Below are the elastic constant C11, elastic constant C12 and elastic constant C44 of 17 crystals that contain indium. All values were calculated with r2SCAN using the unnamed code.

```
crystal             C11 (GPa)  C12 (GPa)  C44 (GPa)
Sc2InN3 (I4/mmm)        409.7       77.2        150
LuIn3C3 (P6_3/mmc)      267.5       96.8         77
ScIn3C3 (P6_3/mmc)      258.1      114.7         74
Ga2In5N7 (R3m)          247.5      102.7         52
Y3InN (Pm-3m)           185.8       45.0         69
InAgO2 (R-3m)           181.8       75.6         10
In3AsN2 (I-4m2)         154.7       70.5         42
GaIn6P7 (R3)            127.3       46.2         32
AlInAsP (P3m1)          123.7       48.7         31
Ga2In5As7 (R3m)         105.5       38.8         28
AlInSbAs (P3m1)         100.0       39.1         24
InAu (NiAs type)         88.2       84.8         35
InAs (zinc blende)       82.5       45.1         38
GaIn6Sb7 (R3)            79.9       28.9         21
Ga2In5Sb7 (R3m)          79.6       29.7         21
InSb (zinc blende)       63.6       33.5         29
InBi (zinc blende)       50.5       28.9         22
```

Of all entries, Sc2InN3 has the highest elastic constant C44, at 150 GPa, and InAgO2 the lowest, at 10 GPa. Crystals with a higher elastic constant C44 mostly have a higher elastic constant C11 as well.

One exception is InAs: its elastic constant C44 is higher than that of InAgO2 (38 GPa against 10 GPa), yet its elastic constant C11 is lower (82.5 GPa against 181.8 GPa). Elastic constant C44 averages 78 GPa among the 4 crystals that contain nitrogen and 34 GPa among the others.